## Results for crystals that contain nitrogen: density, Fermi velocity and volume per atom

The table lists density, Fermi velocity and volume per atom for 11 crystals that contain nitrogen. We compute all values with MS2 in VASP.

| crystal | density (g/cm³) | mean Fermi velocity (×10⁵ m/s) | volume per atom (Å³) |
|---|---|---|---|
| ThN (rock salt) | 12.11 | 7.49 | 16.87 |
| VN (rock salt) | 6.24 | 4.29 | 8.64 |
| VN (zinc blende) | 4.99 | 2.45 | 10.81 |
| Zr2CN (R-3m) | 6.94 | 8.41 | 12.48 |
| ZrMoN2 (P4/mmm) | 8.11 | 4.99 | 11.01 |
| HfN (rock salt) | 14.07 | 11.07 | 11.36 |
| HfWCN (P4/mmm) | 14.68 | 6.39 | 10.98 |
| CrN (WC type) | 6.93 | 3.37 | 7.91 |
| TiN (rock salt) | 5.41 | 7.35 | 9.49 |
| HfMoCN (P4/mmm) | 11.31 | 5.16 | 11.02 |
| ZrHfCN (P4/mmm) | 10.12 | 8.90 | 12.13 |

The volume per atom and the Fermi velocity tend to rise together here: a larger volume per atom usually comes with a higher Fermi velocity. Not every pair follows the pattern. For ThN and HfN, the volumes per atom are 16.87 Å³ and 11.36 Å³, so ThN has the larger volume per atom, yet the Fermi velocities are 7.49 ×10⁵ m/s and 11.07 ×10⁵ m/s, and the Fermi velocity of ThN is the lower one. One more counterexample comes from ZrMoN2 and TiN. For volume per atom, we get 11.01 Å³ for ZrMoN2 and 9.49 Å³ for TiN. For Fermi velocity, we get 4.99 ×10⁵ m/s for ZrMoN2 and 7.35 ×10⁵ m/s for TiN. So ZrMoN2 has the larger volume per atom but the lower Fermi velocity. Among these crystals, 4 contain hafnium. Their Fermi velocity averages 7.88 ×10⁵ m/s, while the rest average 5.48 ×10⁵ m/s.